Results for point defects in crystals that contain nitrogen: density of states near the Fermi level and maximum shift of a host atom

Using the unnamed code at the PBEsol level, the density of states near the Fermi level and maximum shift of a host atom were computed for 10 point defects in crystals that contain nitrogen, and the table below reports them.

\begin{tabular}{lrrrr}
\hline
crystal & crystal structure & defect & DOS within 0.4 eV of the Fermi level (states/eV per atom) & max. shift of a host atom (Å) \\
\hline
NbVN2 & Pmm2 & N interstitial, cell of 33 atoms & 0.20 & 0.630 \\
ZrTi4N5 & I4/m & O interstitial, cell of 31 atoms & 0.38 & 0.392 \\
Nb2WCN2 & P3m1 & Nb vacancy (next to 3 C and 3 N), cell of 23 atoms & 0.22 & 0.121 \\
ZrHfCN & P4/mmm & Hf vacancy, cell of 31 atoms & 0.19 & 0.121 \\
Zr4CN3 & P4/mmm & Zr vacancy (site 2 of 3), +2.4\% biaxial strain in the (001) plane, cell of 31 atoms & 0.26 & 0.112 \\
Hf4TiC2N3 & R3m & Ti-on-Hf antisite (site 1 of 4), cell of 30 atoms & 0.24 & 0.110 \\
RuMo2N3 & Cmc2\_1 & N vacancy (next to 5 Mo and 1 Ru), cell of 35 atoms & 0.53 & 0.098 \\
Zr2CN & P4/mmm & C vacancy, cell of 31 atoms & 0.26 & 0.089 \\
RuWN & P4/nmm & N vacancy, cell of 23 atoms & 0.68 & 0.088 \\
HfTi3N4 & C2/m & Hf-on-Ti antisite (site 1 of 2), cell of 32 atoms & 0.39 & 0.046 \\
\hline
\end{tabular}

Comparing the columns shows that a lower density of states near the Fermi level mostly accompanies a larger maximum shift of a host atom, even if the pattern has exceptions. A counterexample appears with the O interstitial in ZrTi4N5 and the Ti-on-Hf antisite in Hf4TiC2N3: with 0.392 Å against 0.110 Å, the O interstitial in ZrTi4N5 has the larger maximum shift of a host atom, and still its density of states near the Fermi level is higher, at 0.38 states/eV per atom compared with 0.24 states/eV per atom. With maximum shift of a host atom values of 0.089 Å and 0.088 Å, the C vacancy in Zr2CN and the N vacancy in RuWN are close in this respect, but their density of states near the Fermi level values of 0.26 states/eV per atom and 0.68 states/eV per atom set them clearly apart.